### Change in volume per atom and distance to the site's neighbours of point defects in crystals that contain rhenium

The table below lists the change in volume per atom and distance to the site's neighbours of 8 point defects in crystals that contain rhenium. All values were calculated with PET-MAD-S 1.6 in UPET.

```
crystal     crystal structure                                           defect  change in volume (%)  mean distance to neighbours (Å)
RuRe                     P3m1                                           20% Pt                 1.134                             2.76
ScTaNb2Re2               Imm2                                           25% Zr                 1.820                             2.73
RuRe2B2                P4/mbm                                            25% W                 1.096                             2.64
ReTeS                   F-43m                                         12.5% As                 0.573                             2.47
ReB2                 P6_3/mmc                       Ti-doped, cell of 24 atoms                 0.541                             2.28
BaReO3                   R-3m  25% Fe, +1.5% biaxial strain in the (111) plane                -0.742                             2.06
CsGaRe2O6              P4/mmm                       Nb-doped, cell of 30 atoms                 0.668                             2.05
ReMoO6                   P4mm                                          16.7% F                 2.990                             1.96
```

RuRe with 20% Pt had the largest distance to the site's neighbours of all the crystals, 2.76 Å, whereas the distance to the site's neighbours of ReMoO6 with 16.7% F was the smallest, 1.96 Å. I looked for a link between change in volume per atom and distance to the site's neighbours but found none that was clear in these data. For the 3 crystals that contain oxygen, the mean distance to the site's neighbours came to 2.02 Å, compared with 2.58 Å for all the others.